# Calculated band gap and effective hole mass of crystals that contain oxygen

The table lists the band gap and effective hole mass of 10 crystals that contain oxygen, calculated with PBEsol in Quantum ESPRESSO 7.5. No calculation is required for the mean atomic mass, which is fixed by the formula.

\begin{tabular}{lrrr}
\hline
crystal & mean atomic mass (u) & band gap (eV) & hole mass (mₑ) \\
\hline
K2Sn2O3 (I2\_13) & 51.9 & 1.08 & 0.2 \\
Y2Tl2S3O (Pm) & 87.3 & 1.25 & 0.4 \\
BaSrZrTiO6 (Pmmm) & 46.0 & 2.30 & 1.3 \\
SiGe2SnO8 (P2/m) & 35.0 & 1.73 & 1.4 \\
NbBO4 (I4\_1/amd) & 28.0 & 2.76 & 1.8 \\
Ta2ZnO6 (P4\_2/mnm) & 58.1 & 2.86 & 1.9 \\
LaYV2O8 (I-4) & 38.1 & 2.81 & 2.2 \\
Y2AlCu3O6 (C2/m) & 41.0 & 2.27 & 2.5 \\
Zr3HfZn4O12 (R3) & 45.3 & 3.67 & 2.8 \\
Na2CrO4 (Cmcm) & 23.1 & 2.81 & 3.4 \\
\hline
\end{tabular}

Crystals with a larger effective hole mass tend to have a larger band gap as well. Against this tendency, the band gap of Y2AlCu3O6 (2.27 eV) is smaller than that of NbBO4 (2.76 eV), even though the effective hole mass of Y2AlCu3O6 (2.5 mₑ) is larger than that of NbBO4 (1.8 mₑ). Of all entries, Na2CrO4 has the largest effective hole mass, at 3.4 mₑ, and K2Sn2O3 the smallest, at 0.2 mₑ.